None of the values below were measured. The band gaps of these 12 crystals of space group Cm that contain oxygen were calculated with LDA in VASP 6.6.1. The structures themselves come from an earlier relaxation with r2SCAN. Unlike the other columns, the mean atomic mass needs no calculation, since the formula alone fixes it.

```
crystal    band gap (eV)  mean atomic mass (u)
ScAl2InO6            3.2                    31
YAl2InO6             2.6                    35
BaSrP2O6             0.6                    38
Ti2NbWO8             0.0                    42
TiNb2WO8             0.0                    45
BaSrAs2O6            1.3                    47
HfTiO4               3.0                    48
Y2HfGeO7             2.2                    49
WSnO5                2.0                    55
BaSrSb2O6            0.9                    56
HfSnO4               2.6                    60
BaSrBi2O6            0.3                    74
```

In this table, band gap and mean atomic mass show no clear relation to each other. Along BaSrP2O6 0.6 eV, BaSrAs2O6 1.3 eV, BaSrSb2O6 0.9 eV, BaSrBi2O6 0.3 eV, with a single element moving down its group, the band gap shifts back and forth rather than in one direction. For band gap, the 3 crystals that contain hafnium average 2.6 eV, against 1.2 eV for the others. Measured band gaps are usually larger than those calculated with LDA.